# Mean nearest-neighbour distance and minimum direct gap for single layers that contain selenium

For 9 single layers that contain selenium, I calculated the mean nearest-neighbour distance and minimum direct gap with PBEsol, using GPAW. The values are collected below.

| crystal | mean nearest-neighbour distance (Å) | minimum direct gap (eV) |
|---|---|---|
| InBiTe2Se | 2.94 | 0.81 |
| Bi2TeSeS | 2.88 | 1.30 |
| Sn2Te3Se | 2.84 | 0.64 |
| AlSbTe2Se | 2.81 | 1.08 |
| ScSb3Te3Se3 | 2.79 | 1.23 |
| ScGeBiSe4 | 2.74 | 1.13 |
| GaIn2Sb3Se9 | 2.69 | 0.92 |
| Ga2BiSbTe3Se3 | 2.61 | 0.74 |
| Sb4Se3S3 | 2.55 | 1.19 |

Comparing the mean nearest-neighbour distance with the minimum direct gap across the table, no consistent relation emerges. Sb4Se3S3 shows the smallest mean nearest-neighbour distance (2.55 Å), and InBiTe2Se the largest (2.94 Å).